Lattice parameter a and density of crystals of space group Pm-3 that contain silicon

What follows are the calculated lattice parameter a and density of 7 crystals of space group Pm-3 that contain silicon. The method was PBE, and the program was VASP. The mean atomic mass needs no simulation. Each formula determines it.

| crystal | a (Å) | mean atomic mass (u) | density (g/cm³) |
|---|---|---|---|
| V6NiSi | 4.6888 | 49.05 | 6.32 |
| Cr6AlSi | 4.5508 | 45.88 | 6.47 |
| V6PdSi | 4.7591 | 55.02 | 6.78 |
| Mn6AlSi | 4.4775 | 48.09 | 7.12 |
| V6AuSi | 4.7920 | 66.34 | 8.01 |
| V6PtSi | 4.7610 | 66.10 | 8.14 |
| Ta6AlSi | 5.1655 | 142.60 | 13.74 |

Of all the crystals here, Ta6AlSi has the largest lattice parameter a, at 5.1655 Å. Mn6AlSi has the smallest, at 4.4775 Å. As a rule, the lattice parameter a is larger where the mean atomic mass is higher. The tendency does not hold for Mn6AlSi and Cr6AlSi. Of the two, Mn6AlSi has the higher mean atomic mass, at 48.09 u compared with 45.88 u. But its lattice parameter a of 4.4775 Å is smaller than the 4.5508 Å of Cr6AlSi. The series V6NiSi 4.6888 Å, V6PdSi 4.7591 Å, V6PtSi 4.7610 Å swaps one element for the next one down its group. Each swap raises the lattice parameter a.